The table below lists the Poisson's ratio, longitudinal speed of sound, formation energy and transverse speed of sound of 13 crystals of space group C2/m, all calculated with PET-MAD-S 1.6 in UPET.

<table>
<tr><th>crystal</th><th>Poisson's ratio</th><th>longitudinal speed of sound (km/s)</th><th>formation energy (eV/atom)</th><th>transverse speed of sound (km/s)</th></tr>
<tr><td>AgSbS3</td><td>0.2826</td><td>2.43</td><td>−0.0889</td><td>1.3</td></tr>
<tr><td>GeSnBi2Sb2Te8</td><td>0.3515</td><td>2.97</td><td>−0.0181</td><td>1.4</td></tr>
<tr><td>AlIn2Sb2N</td><td>0.3829</td><td>3.10</td><td>0.1123</td><td>1.3</td></tr>
<tr><td>Ge4Sn3Te7</td><td>0.2222</td><td>3.47</td><td>−0.1169</td><td>2.1</td></tr>
<tr><td>Ag2Pt3</td><td>0.3771</td><td>3.52</td><td>0.0474</td><td>1.6</td></tr>
<tr><td>LaPb2PS6</td><td>0.3933</td><td>3.56</td><td>−0.7486</td><td>1.5</td></tr>
<tr><td>HfTa4C5</td><td>0.2568</td><td>5.59</td><td>−0.8213</td><td>3.2</td></tr>
<tr><td>Hf2V2CN3</td><td>0.2836</td><td>6.64</td><td>−1.3579</td><td>3.6</td></tr>
<tr><td>WMo3N4</td><td>0.2690</td><td>6.95</td><td>−0.4682</td><td>3.9</td></tr>
<tr><td>Y6ScInN8</td><td>0.2145</td><td>7.12</td><td>−1.7624</td><td>4.3</td></tr>
<tr><td>Zr6CN5</td><td>0.2248</td><td>7.55</td><td>−1.8576</td><td>4.5</td></tr>
<tr><td>Sc4GaInN6</td><td>0.2380</td><td>8.25</td><td>−1.4732</td><td>4.8</td></tr>
<tr><td>ScAl4InN6</td><td>0.2177</td><td>9.44</td><td>−1.2251</td><td>5.7</td></tr>
</table>

The highest formation energy belongs to AlIn2Sb2N (0.1123 eV/atom), while Zr6CN5 has the lowest (−1.8576 eV/atom). The longitudinal speed of sound and the formation energy are broadly linked in an inverse way, in that crystals with a higher longitudinal speed of sound mostly show a lower formation energy. One exception is ScAl4InN6. Its longitudinal speed of sound of 9.44 km/s is higher than the 7.12 km/s of Y6ScInN8, but its formation energy, at −1.2251 eV/atom, is higher than that of Y6ScInN8, at −1.7624 eV/atom. Likewise, when AlIn2Sb2N is compared with AgSbS3, the longitudinal speed of sound is higher for AlIn2Sb2N (3.10 km/s, against 2.43 km/s for AgSbS3), but the formation energy of AlIn2Sb2N is higher than that of AgSbS3, with 0.1123 eV/atom against −0.0889 eV/atom. If we separate the 3 crystals that contain antimony from the rest, the mean formation energy comes to 0.0018 eV/atom for that group and −0.9784 eV/atom for the others.